## Distance to the site's neighbours and change in volume per atom across point defects in crystals that contain aluminium

Take 17 point defects in crystals that contain aluminium. Their distance to the site's neighbours and change in volume per atom, as listed below, were obtained from PET-MAD-S 1.6 calculations in UPET.

```
crystal     crystal structure                      defect  mean distance to neighbours (Å)  change in volume (%)
AlAg                     P3m1                      25% Zn                             2.81                  −1.1
Hf5Al2C3                 R-3m                    6.67% Ta                             2.30                  −0.8
Nb3Al                   Pm-3n   W-doped, cell of 32 atoms                             2.99                  −0.7
Zr4Al2CN                P-3m1   H-doped, cell of 32 atoms                             2.35                  −0.3
AlSb              zinc blende                    12.5% Te                             2.78                   0.2
AlGaAu                   R-3m  Ag-doped, cell of 24 atoms                             2.64                   0.2
Al4CuRu                  R-3m                    14.3% Zn                             2.59                   0.6
Al4Cu15                P4/mmm                    6.67% Li                             2.61                   0.7
AlGa2SbAs2               Imm2  Mg-doped, cell of 30 atoms                             2.59                   0.9
TiAl2                    Cmmm  Hf-doped, cell of 36 atoms                             2.86                   1.0
AlPt3                  P4/mbm                    12.5% Sn                             2.79                   1.1
Al4GaP5                   R3m  In-doped, cell of 30 atoms                             2.52                   1.5
AlGaAsN                  P3m1  Sb-doped, cell of 36 atoms                             2.52                   1.6
Al3B4PN6                 Imm2                     8.33% C                             1.65                   1.6
Al5Rh4Ir                 P4/m  Sn-doped, cell of 30 atoms                             2.64                   1.8
Al2Cu                  I4/mcm                    6.25% Cd                             2.68                   1.9
Ti2AlCu                P4/mmm                    12.5% Pb                             2.88                   2.0
```

Now compare the distance to the site's neighbours with the change in volume per atom. In this table there is no clear relation between them.